Density of states near the Fermi level and maximum atomic spin moment of point defects in crystals that contain germanium

The following 6 point defects in crystals that contain germanium are listed with their density of states near the Fermi level and maximum atomic spin moment, as calculated with PBE in the program VASP.

```
crystal     crystal structure                               defect  DOS within 0.4 eV of the Fermi level (states/eV per atom)  max. spin moment of an atom (μB)
Mn3Fe3Ge2                Amm2     C interstitial, cell of 33 atoms                                                        0.9                              2.03
Fe3Ge              Cu3Au type         Ge vacancy, cell of 31 atoms                                                        0.7                              2.34
Co2Ni2SiGe                 Pm                               25% Pt                                                        0.7                              0.59
MnGaGe                 P4/nmm                               25% Ti                                                        0.4                              2.44
MnCo2Ge               Heusler  Ge-on-Co antisite, cell of 32 atoms                                                        0.4                              3.13
Cu4SiGeO8                 I-4                              12.5% N                                                        0.3                              0.41
```

Among these crystals, the density of states near the Fermi level is highest for the C interstitial in Mn3Fe3Ge2 and lowest for Cu4SiGeO8 with 12.5% N, at 0.9 states/eV per atom and 0.3 states/eV per atom respectively. The density of states near the Fermi level does not follow the maximum atomic spin moment in any clear way for these crystals.